## Results for point defects in crystals that contain magnesium: maximum gap near the Fermi level, distance to the site's neighbours and change in volume per atom

Calculated with PBE in the unnamed code, the maximum gap near the Fermi level, distance to the site's neighbours and change in volume per atom of 9 point defects in crystals that contain magnesium are collected in the table below.

| crystal | crystal structure | defect | max. gap near the Fermi level (eV) | mean distance to neighbours (Å) | change in volume (%) |
|---|---|---|---|---|---|
| Mg2HfSiO6 | R3 | Ga-doped, cell of 40 atoms | 4.572 | 2.039 | -1.1 |
| Mg2SnO4 | Imma | Al-doped, cell of 28 atoms | 2.737 | 1.969 | -3.0 |
| MgGa2O4 | Imma | In-doped, cell of 56 atoms | 2.351 | 2.065 | 1.5 |
| MgS | rock salt | As-doped, cell of 32 atoms | 2.128 | 2.673 | 1.3 |
| MgGeSnO5 | Amm2 | F-doped, cell of 48 atoms | 1.599 | 2.201 | 1.7 |
| MgZnO2 | P3m1 | Cl-doped, cell of 36 atoms | 1.563 | 2.423 | 4.5 |
| MgZn3O4 | P3m1 | Cl-doped, cell of 32 atoms | 1.092 | 2.432 | 4.4 |
| MgZn7O8 | Pm | F-doped, cell of 32 atoms | 0.885 | 2.198 | 2.0 |
| MgZn2HgTe4 | P-4m2 | V-doped, cell of 32 atoms | 0.210 | 2.704 | 0.5 |

The largest distance to the site's neighbours in the table belongs to V-doped MgZn2HgTe4 (2.704 Å), the smallest to Al-doped Mg2SnO4 (1.969 Å). Where the maximum gap near the Fermi level is larger, the distance to the site's neighbours tends to be smaller. As-doped MgS and F-doped MgZn7O8 go against this tendency. The maximum gap near the Fermi level of As-doped MgS is larger (2.128 eV against 0.885 eV), but its distance to the site's neighbours is larger (2.673 Å against 2.198 Å). A mean distance to the site's neighbours of 2.439 Å is found for the 4 crystals that contain zinc, against 2.189 Å for the others.